### Computed density of states near the Fermi level, mean nearest-neighbour distance, density and formation energy for a set of crystals that contain hafnium

In the table, 12 crystals that contain hafnium are listed together with their density of states near the Fermi level, mean nearest-neighbour distance, density and formation energy, obtained from PBE calculations performed in VASP 6.6.1.

```
crystal,structure,DOS within 0.2 eV of the Fermi level (states/eV per atom),mean nearest-neighbour distance (Å),density (g/cm³),formation energy (eV/atom)
Hf2Ni,I4/mcm,1.0,2.6928,12.83,-0.3404
ZrHfPdP,P2_1/m,0.7,2.5897,9.36,-0.9440
HfNbO4,P-4m2,0.7,2.0513,8.45,-2.9107
HfCr2CN2,I4/mmm,0.6,2.0524,8.65,-0.5316
HfNiSi2,P4/mmm,0.5,2.7078,8.49,-0.4331
Hf2CoRu3Si4,C222,0.4,2.4487,9.18,-0.7159
Hf2N,rutile,0.4,2.2314,13.26,-1.2501
ZrHfIr6B,P4mm,0.4,2.3885,17.71,-0.7520
HfTi3CN3,R3m,0.4,2.1622,7.57,-1.5334
HfIn3N4,Pm-3m,0.3,2.3565,9.18,-0.0690
Hf4C3N,R-3m,0.2,2.2861,12.83,-1.2465
Zr2HfC3,I4/mmm,0.1,2.3339,8.52,-0.9516
```

- In general, the mean nearest-neighbour distance is larger where the formation energy is higher.
- A counterexample is HfCr2CN2, whose formation energy (−0.5316 eV/atom) is higher than that of Zr2HfC3 (−0.9516 eV/atom) but whose mean nearest-neighbour distance (2.0524 Å) is smaller than the value for Zr2HfC3 (2.3339 Å).
- The mean nearest-neighbour distances range from 2.0513 Å for HfNbO4 to 2.7078 Å for HfNiSi2.

Calculations of this kind do not show whether all of these crystals can be made, and some of them exist only on paper.